Table of minimum optical phonon frequency, refractive index and birefringence, crystals that contain oxygen

Calculated minimum optical phonon frequency, refractive index and birefringence for 16 crystals that contain oxygen follow. Method: PBEsol, program: VASP.

```
crystal,structure,min. optical phonon at Γ (cm⁻¹),long-wavelength refractive index,"birefringence, extraordinary less ordinary index"
BeSO4,I-4,170.2,1.554,0.01
YAl3O6,R3,162.4,1.938,-0.04
Mg5ZnO6,P31m,152.6,1.792,0.03
HfGeO4,I4_1/a,142.1,2.168,-0.06
B2O3,P3_121,112.1,1.701,-0.02
KCaCO3F,P-6m2,109.7,1.569,-0.13
CdGeO3,R-3,109.4,2.171,0.02
ScInBi2O6,R-3,94.8,2.398,-0.29
NaNbO3,R3m,86.9,2.309,-0.09
NaNO3,R-3c,68.0,1.510,-0.23
ScInW2O8,P-3m1,24.0,1.921,-0.09
Ba3ZrTi2O9,P-3m1,-47.4,2.451,0.00
GeO2,P6_322,-95.1,1.625,0.01
ZrHfTi2O8,P-4m2,-128.8,2.347,-0.15
YScH6O6,P-6,-134.9,1.916,0.11
NaCdCO3F,P-6m2,-190.1,1.651,-0.17
```

Of all entries, BeSO4 shows the highest minimum optical phonon frequency (170.2 cm⁻¹) and NaCdCO3F the lowest (-190.1 cm⁻¹). No clear link between birefringence and minimum optical phonon frequency appears in these data.

A minus sign in the phonon frequency column denotes an imaginary frequency, which indicates that the structure is not stable in its current form.